## Substitution energy and change in volume per atom across point defects in crystals that contain selenium

The table below lists the substitution energy and change in volume per atom of 20 point defects in crystals that contain selenium, calculated with r2SCAN+rVV10 in VASP 6.6.1.

```
crystal	crystal structure	defect	substitution energy (eV)	change in volume (%)
TaWSe4	P-6m2	Sb-doped, cell of 24 atoms	3.6	4.3
Ge2Sn2Te3Se	Pm	In-doped, cell of 32 atoms	0.3	-0.9
Ge7SnSe8	Cm	Cl-doped, cell of 32 atoms	0.3	-0.9
PtSe2	CdI2 type	Ru-doped, cell of 27 atoms	0.6	-3.6
Nb2WMoSe8	Pmm2	Br-doped, cell of 24 atoms	-0.8	0.3
PdSe2	Pa-3	Bi-doped, cell of 24 atoms	-0.1	1.6
Mo4Te7Se	P3m1	Sb-doped, cell of 36 atoms	1.2	-1.0
Mo2Te2SeS	P3m1	Bi-doped, cell of 24 atoms	4.2	4.7
HgSe	P3_221	Sn-doped, cell of 24 atoms	0.0	-0.5
InSe	R3m	Re-doped, cell of 28 atoms	4.2	-1.2
GeSe	Pnma	Zn-doped, cell of 32 atoms	-0.4	0.9
SnSe2	CdI2 type	Ti-doped, cell of 27 atoms	-2.0	-1.1
WSe2	P6_3/mmc	Cr-doped, cell of 24 atoms	0.7	-0.9
ZrSe2	CdI2 type	Cl-doped, cell of 27 atoms	-0.7	-0.6
GeBi2Se4	R3m	Li-doped, cell of 28 atoms	-1.6	-0.3
NbMoTeSe3	P3m1	Sc-doped, cell of 24 atoms	-0.8	1.5
SnSeS	P3m1	Mo-doped, cell of 24 atoms	0.3	-1.8
TaWMo2Se8	P-6m2	Cr-doped, cell of 36 atoms	1.2	-0.5
W3MoTe4Se4	Pm	Cl-doped, cell of 24 atoms	-0.8	-1.7
HfPt2SnSe8	P2/m	Fe-doped, cell of 24 atoms	0.6	-1.6
```

In this table, the change in volume per atom and the substitution energy show no clear relation.

The defects carry no charge, and the energies assume atoms are exchanged with the pure elements.